**Maximum shift of a host atom and defect formation energy of point defects in crystals that contain tin**

Each row is one of 10 point defects in crystals that contain tin. The columns give the maximum shift of a host atom and defect formation energy. These were calculated in VASP with PBEsol.

| crystal | crystal structure | defect | max. shift of a host atom (Å) | defect formation energy (eV) |
|---|---|---|---|---|
| LaSn3 | Cu3Au type | Sn interstitial, cell of 33 atoms | 0.60 | 1.73 |
| Si4SnC5 | P3m1 | Si-on-C antisite (site 2 of 5), cell of 40 atoms | 0.29 | 3.48 |
| HfSn3O8 | Pmmm | O vacancy (site 1 of 4), cell of 23 atoms | 0.19 | 4.19 |
| TiNiSn | half-Heusler | Ni interstitial, cell of 25 atoms | 0.05 | 0.24 |
| Si2GeSnC2 | P3m1 | C vacancy (next to 4 Si), cell of 23 atoms | 1.32 | −0.72 |
| Si7GeSn2 | Imm2 | Ge-on-Si antisite (site 4 of 7), cell of 30 atoms | 0.04 | −0.01 |
| NbCoSn | I-4m2 | O interstitial, −1.5% biaxial strain in the (001) plane, cell of 25 atoms | 0.18 | −0.49 |
| Si13Sn | R3m | Sn-on-Si antisite (site 4 of 13), cell of 42 atoms | 0.18 | 0.51 |
| Ge7Sn | I-42m | Sn vacancy, cell of 31 atoms | 0.47 | 2.34 |
| Li2ZnPd4Sn | R-3m | Pd-on-Zn antisite, cell of 32 atoms | 0.09 | 1.17 |

The defect formation energy is highest for the O vacancy in HfSn3O8 (4.19 eV) and lowest for the C vacancy in Si2GeSnC2 (−0.72 eV). Knowing the defect formation energy does not help to predict the maximum shift of a host atom in this set.

All defects are neutral. Atoms are exchanged with the pure elements.